Values of volumes per atom for 9 crystals that contain phosphorus are given below. They were computed with the unnamed code using PBE+D3(BJ)-ATM. Unlike the other columns, mean atomic mass does not come from the calculations but from the formula.

| crystal | structure | mean atomic mass (u) | volume per atom (Å³) |
|---|---|---|---|
| Ga2In2AsP3 | Cmm2 | 67.1 | 23.510 |
| AlGaIn2AsP3 | Cm | 61.8 | 23.460 |
| Al2In2AsP3 | Cmm2 | 56.4 | 23.409 |
| P2O3 | P-3m1 | 22.0 | 16.592 |
| NbP | I4_1md | 61.9 | 15.555 |
| AlPO4 | I-4 | 20.3 | 15.133 |
| GaPO4 | I-4 | 27.4 | 14.800 |
| VP | NiAs type | 41.0 | 12.864 |
| BPO4 | I-4 | 17.6 | 10.625 |

A higher mean atomic mass mostly goes with a larger volume per atom. One exception: mean atomic mass is 61.9 u for NbP and 56.4 u for Al2In2AsP3, while volume per atom is 15.555 Å³ for NbP and 23.409 Å³ for Al2In2AsP3, so the volume per atom of NbP is smaller despite its higher mean atomic mass. Crystals that contain indium (3 entries) have a mean volume per atom of 23.460 Å³, the others one of 14.261 Å³. Volume per atom ranges from 10.625 Å³ for BPO4 to 23.510 Å³ for Ga2In2AsP3.